# Table of band gap and effective electron mass for crystals of space group I4/mmm

Calculated band gap and effective electron mass for 11 crystals of space group I4/mmm. Method PBEsol, program CP2K. Input structures: relaxed with r2SCAN. Mean atomic mass is not a calculated result. It follows from the formula.

| crystal | band gap (eV) | electron mass (mₑ) | mean atomic mass (u) |
|---|---|---|---|
| Sr4As2O | 1.1 | 0.2 | 73.76 |
| KNaLa2Sn4O12 | 1.3 | 0.2 | 50.34 |
| Cs2InAgCl2F4 | 2.0 | 0.4 | 63.54 |
| MgSc2O4 | 2.4 | 0.8 | 25.46 |
| BaSr2Hf4PbO12 | 3.6 | 0.7 | 71.29 |
| Cs2TeI4Cl2 | 1.4 | 0.4 | 107.99 |
| La2MgO4 | 2.3 | 0.5 | 52.30 |
| Ca4As2O | 1.1 | 0.3 | 46.59 |
| Cs2InAgCl4F2 | 1.2 | 0.3 | 66.83 |
| Sr2Ca2As2O | 1.1 | 0.3 | 60.18 |
| Li2Ta2CdO7 | 1.8 | 0.6 | 50.02 |

Mean band gap: 1.1 eV for the 3 crystals that contain arsenic, 2.0 eV for the others. Where the effective electron mass is larger, the band gap is mostly larger too. Ca4As2O vs KNaLa2Sn4O12: the effective electron mass of Ca4As2O is larger (0.3 mₑ vs 0.2 mₑ), its band gap smaller (1.1 eV vs 1.3 eV). Contrary to the trend.